Computed change in volume per atom, distance to the site's neighbours and density of states near the Fermi level of point defects in crystals that contain tin

For 7 point defects in crystals that contain tin, change in volume per atom, distance to the site's neighbours and density of states near the Fermi level were computed with r2SCAN, using the unnamed code, and are collected below.

```
crystal     crystal structure                      defect  change in volume (%)  mean distance to neighbours (Å)  DOS within 0.4 eV of the Fermi level (states/eV per atom)
Y3SnC                   Pm-3m   O-doped, cell of 35 atoms                -1.103                            2.448                                                        0.5
Si3GeSn2C4                R3m  As-doped, cell of 30 atoms                 4.608                            2.500                                                        0.1
SiGe5Sn4                 Imm2                      25% Sb                 1.514                            2.652                                                        0.2
Ir5Sn7                   I4mm  Ru-doped, cell of 36 atoms                -0.177                            2.742                                                        0.4
Pt2Sn3               P6_3/mmc                    16.7% Al                -3.852                            2.953                                                        0.3
CuAg2Sn                  Pmm2                    12.5% Au                 1.104                            2.959                                                        0.3
Li7Sn2                   Cmmm  Cd-doped, cell of 36 atoms                 0.486                            3.091                                                        0.2
```

There is a general tendency for a higher density of states near the Fermi level to come with a smaller change in volume per atom. An exception is Ru-doped Ir5Sn7 against Pt2Sn3 with 16.7% Al. Its density of states near the Fermi level is higher (0.4 states/eV per atom against 0.3 states/eV per atom), yet its change in volume per atom is larger (-0.177 % against -3.852 %). At the top of the range sits O-doped Y3SnC, with a density of states near the Fermi level of 0.5 states/eV per atom. As-doped Si3GeSn2C4 is at the bottom with 0.1 states/eV per atom.